Table: band gap and mean nearest-neighbour distance of single layers

This table covers 8 single layers. It shows band gap and mean nearest-neighbour distance. These were computed with r2SCAN, using the unnamed plane-wave code.

| crystal | band gap (eV) | mean nearest-neighbour distance (Å) |
|---|---|---|
| In6TeSe3S2 | 2.0 | 2.62 |
| V2MoO8 | 1.6 | 1.71 |
| TiCl3 | 0.6 | 2.42 |
| C | 0.0 | 1.42 |
| Ta2PdSe5 | 0.0 | 2.55 |
| ScTe3 | 0.0 | 2.80 |
| Ni2TeSe | 0.0 | 2.39 |
| TaSnTe4 | 0.0 | 2.83 |

TaSnTe4 has the largest mean nearest-neighbour distance, at 2.83 Å. C has the smallest, at 1.42 Å. Mean nearest-neighbour distance does not tell us much about band gap here. There is no clear pattern.